Table of densities for crystals that contain aluminium

I ran PBE calculations in VASP for 17 crystals that contain aluminium, and the table gives the densities that came out of them. I did not calculate the mean atomic mass. It comes directly from the chemical formula.

| crystal | density (g/cm³) | mean atomic mass (u) |
|---|---|---|
| Al3N (P6_3/mcm) | 2.94 | 24 |
| Al2GaSb3 (P-4m2) | 5.78 | 81 |
| Al4Co (I-43m) | 3.22 | 33 |
| VAl3N4 (Cmmm) | 4.50 | 23 |
| Al2GaP3 (P-6m2) | 3.38 | 36 |
| Al3Ag4 (Cmmm) | 6.64 | 73 |
| AlO (wurtzite) | 1.79 | 21 |
| Al3H2 (C2/m) | 1.65 | 17 |
| ScAl3As4 (P-6m2) | 2.95 | 53 |
| Al3Si2N3 (R3m) | 2.86 | 22 |
| AlGa2P3 (P2_1) | 3.44 | 43 |
| Al4O (P6/mmm) | 2.18 | 25 |
| AlIn2As3 (P3m1) | 4.85 | 80 |
| AlP3 (Cu3Au type) | 3.31 | 30 |
| KAlAs3 (cubic perovskite) | 3.85 | 58 |
| Al3RuB5 (P-62m) | 4.57 | 26 |
| Al4B2Te3 (P6/mmm) | 2.43 | 57 |

As a tendency, the mean atomic mass and the density rise together in this table. Al4B2Te3 and VAl3N4 go against this: with 57 u against 23 u, Al4B2Te3 has the higher mean atomic mass, while its density (2.43 g/cm³) is lower than that of VAl3N4 (4.50 g/cm³). Although the atoms of Al4B2Te3 are heavier than those of VAl3N4, Al4B2Te3 is less dense. This follows from its larger volume per atom: 39.0 Å³, compared with 8.7 Å³. The density ranges from 1.65 g/cm³ for Al3H2 to 6.64 g/cm³ for Al3Ag4.